# Crystals that contain germanium and their mean nearest-neighbour distance and Young's modulus

Here you find calculated mean nearest-neighbour distance and Young's modulus for 14 crystals that contain germanium. The method is PET-OMat-S, and the program is UPET.

```
crystal	mean nearest-neighbour distance (Å)	Young's modulus (GPa)
SiGe2C5 (I-42m)	1.75	455.4
W2SiGeO8 (Cmm2)	1.89	283.0
Si3Ge2C3 (Fmm2)	2.00	271.6
GaCo4Ge3 (Pmc2_1)	2.39	179.0
LiFe6Si3Ge (R3m)	2.41	174.9
NiIr3Si2Ge2 (Pm)	2.41	178.7
GePb2C (Cm)	2.43	29.3
Fe3Ge (Fm-3m)	2.47	179.4
VGaGe2 (P3m1)	2.52	34.0
Ti2V2Si3Ge (Pmmm)	2.55	132.8
Ge7Sn8C (F-43m)	2.55	68.4
TiVGe2 (Immm)	2.57	109.2
Ge5Sn2Pb3 (I-4m2)	2.74	55.6
LaAlAu3Ge (P2/m)	2.80	81.1
```

Crystals with a larger mean nearest-neighbour distance tend to have a lower Young's modulus. Compare TiVGe2 (mean nearest-neighbour distance 2.57 Å, Young's modulus 109.2 GPa) with GePb2C (mean nearest-neighbour distance 2.43 Å, Young's modulus 29.3 GPa). TiVGe2 has the larger mean nearest-neighbour distance, yet the higher Young's modulus. The mean nearest-neighbour distance spans from 1.75 Å for SiGe2C5 to 2.80 Å for LaAlAu3Ge.